The net spin moment per atom, maximum zone-centre phonon frequency without LO shift and minimum optical phonon frequency of crystals of two elements

Below are 10 crystals of two elements with their net spin moment per atom, maximum zone-centre phonon frequency without LO shift and minimum optical phonon frequency, each calculated with PBE using VASP 6.6.1.

```
crystal	structure	net moment per atom (μB)	max. phonon at Γ, no LO shift (cm⁻¹)	min. optical phonon at Γ (cm⁻¹)
FeBr2	rutile	1.333	184.05	21.4
VPd3	Cu3Au type	0.317	206.55	131.5
Co2Rh	Immm	1.429	223.64	157.5
Ti3Mo	Fm-3m	0.532	239.69	102.2
Ni2Pd	I4/mmm	0.536	241.13	140.4
Fe3Sn	Fm-3m	1.647	242.24	167.3
CrSi2	fluorite	0.878	315.43	254.8
Fe3Si	Fm-3m	1.255	333.35	254.1
CrAl3	Cu3Au type	0.651	352.67	222.1
MnSi2	I4/mmm	0.310	484.22	268.6
```

In this table, Fe3Sn has the largest net spin moment per atom, at 1.647 μB, and MnSi2 the smallest, at 0.310 μB. The net spin moment per atom and the maximum zone-centre phonon frequency without LO shift do not show any clear connection across these crystals.